## Band gap, effective hole mass and effective electron mass across a set of crystals that contain oxygen

Calculations with PBE+D3(BJ) in CP2K provide the band gap, effective hole mass and effective electron mass of the 13 crystals that contain oxygen gathered in the table below. It should be said that the structures were not relaxed in these calculations but had been relaxed beforehand with PBEsol.

| crystal | structure | band gap (eV) | hole mass (mₑ) | electron mass (mₑ) |
|---|---|---|---|---|
| ZnCdC2O6 | R32 | 3.275 | 2.1 | 0.707 |
| Ag2HIO | Pnma | 1.259 | 1.5 | 0.293 |
| SiSn3O8 | Pmm2 | 1.156 | 1.8 | 0.207 |
| LiAg7O4 | C2/m | 0.467 | 0.5 | 1.301 |
| MgZn2CdO4 | Cm | 0.889 | 0.6 | 0.173 |
| Li5PO | F-43m | 0.631 | 0.3 | 0.126 |
| Cd4SiSnO8 | I-4 | 1.047 | 2.2 | 0.233 |
| Zn2SiSnO6 | R3 | 2.329 | 2.2 | 0.254 |
| NaP2HO6 | R32 | 1.769 | 2.3 | 0.290 |
| ZnCO3 | R-3c | 3.720 | 1.7 | 0.686 |
| GaBTeO2 | Cc | 1.040 | 0.4 | 0.239 |
| BaO2 | I4/mmm | 2.193 | 2.9 | 0.551 |
| TlCu7O4 | C2/m | 0.489 | 0.4 | 0.160 |

The effective hole masses range from 0.3 mₑ for Li5PO up to 2.9 mₑ for BaO2. The effective hole mass broadly follows the band gap, so that crystals whose band gap is larger tend to have an effective hole mass that is larger too. The tendency does not hold everywhere. Compared with NaP2HO6, ZnCO3 has the larger band gap (3.720 eV against 1.769 eV) but an effective hole mass that is smaller, 1.7 mₑ against 2.3 mₑ. The 3 crystals that contain silicon have a mean effective hole mass of 2.1 mₑ, whereas the others average 1.3 mₑ.